Below are calculated values of density, volume per atom and basal-plane lattice thermal conductivity at 300 K for 6 crystals that contain zinc. The calculations used PET-OMat-S in UPET 0.3.1. The mean atomic mass is given for reference. It follows from the formula alone.

| crystal | structure | mean atomic mass (u) | density (g/cm³) | volume per atom (Å³) | basal-plane lattice thermal conductivity at 300 K (W/(m K)) |
|---|---|---|---|---|---|
| Mg2ZnCdO4 | P3m1 | 36 | 4.50 | 13.39 | 25.55 |
| ZnCd3Se4 | P3m1 | 90 | 5.27 | 28.31 | 4.15 |
| Cu2ZnSnS4 | P-42m | 55 | 4.49 | 20.33 | 8.35 |
| NaZnP | P4/nmm | 40 | 3.46 | 19.09 | 2.67 |
| MgZn2SeS2 | I-4m2 | 50 | 3.70 | 22.29 | 12.38 |
| ZnGeN2 | I-42d | 42 | 5.88 | 11.72 | 44.95 |

ZnCd3Se4 has the largest volume per atom in the table, at 28.31 Å³. ZnGeN2 has the smallest, at 11.72 Å³. The mean atomic mass and the volume per atom tend to rise together. Some crystals do not follow this. Cu2ZnSnS4 has a higher mean atomic mass than MgZn2SeS2, at 55 u against 50 u. Yet its volume per atom is smaller, at 20.33 Å³ against 22.29 Å³.